### Volume per atom and density across crystals that contain sulfur

The volume per atom and density below are computed values. We got them with PET-OMat-S in UPET, for 18 crystals that contain sulfur. The mean atomic mass is just the formula, worked out. No calculation needed.

| crystal | structure | mean atomic mass (u) | volume per atom (Å³) | density (g/cm³) |
|---|---|---|---|---|
| GaIn2Te2S2 | Pm | 88.4 | 30.28 | 4.846 |
| Pb2TeS | Fmmm | 143.5 | 29.79 | 8.000 |
| La2MgS4 | spinel | 61.5 | 28.29 | 3.608 |
| Y4BiSbS3 | P-6m2 | 86.9 | 28.25 | 5.111 |
| Ba2TaBiS6 | Fm-3m | 85.7 | 27.11 | 5.249 |
| Na4Sb4Se7S | R3m | 72.7 | 26.09 | 4.630 |
| Rb2VCS | P-6m2 | 53.2 | 24.65 | 3.583 |
| Na4SnS4 | P-42_1c | 37.7 | 24.57 | 2.546 |
| Zn2CdSe2S | Cm | 72.2 | 24.29 | 4.935 |
| Zn3Hg2Se2S3 | R3m | 85.1 | 24.15 | 5.856 |
| ZnCd2S3 | Imm2 | 64.4 | 24.01 | 4.454 |
| ZnIn3Se3S | Pm-3m | 84.9 | 23.61 | 5.967 |
| Pt2Sn2SeS7 | Cm | 77.6 | 23.33 | 5.521 |
| HfPtSe2S2 | Imm2 | 99.3 | 22.95 | 7.184 |
| MnCu2SnS4 | I-4 | 53.6 | 20.58 | 4.328 |
| ZrTiS4 | P-4m2 | 44.6 | 19.72 | 3.752 |
| PdPtS2 | I4_122 | 91.4 | 19.17 | 7.918 |
| LuRuS2 | R-3m | 85.0 | 16.72 | 8.445 |

Now compare the mean atomic mass with the density. A higher mean atomic mass mostly comes with a higher density. The trend isn't perfect. Compare GaIn2Te2S2 with ZnIn3Se3S. Mean atomic mass: 88.4 u and 84.9 u. Density: 4.846 g/cm³ and 5.967 g/cm³. So GaIn2Te2S2 has the higher mean atomic mass, but its density is lower. GaIn2Te2S2 is less dense than ZnIn3Se3S, although its atoms weigh more. The reason is the volume per atom: 30.28 Å³ for GaIn2Te2S2, 23.61 Å³ for ZnIn3Se3S. Density is mass over that volume. One more case is Y4BiSbS3 against LuRuS2. The mean atomic mass goes 86.9 u for Y4BiSbS3 and 85.0 u for LuRuS2. The density goes 5.111 g/cm³ for Y4BiSbS3 and 8.445 g/cm³ for LuRuS2. So Y4BiSbS3 has the higher mean atomic mass, but its density is lower. Look at the volume per atom. For Y4BiSbS3 it is 28.25 Å³. For LuRuS2 it is 16.72 Å³. Density is mean atomic mass over volume per atom. So Y4BiSbS3 ends up less dense, even with the heavier atoms. The mean atomic mass of ZnIn3Se3S is 84.9 u. For LuRuS2 it's 85.0 u. Almost the same. But the density is 5.967 g/cm³ for one and 8.445 g/cm³ for the other. There are 3 crystals here that contain platinum. On average their density is 6.874 g/cm³, against 5.021 g/cm³ for the remaining ones. The density runs from 2.546 g/cm³ for Na4SnS4 up to 8.445 g/cm³ for LuRuS2.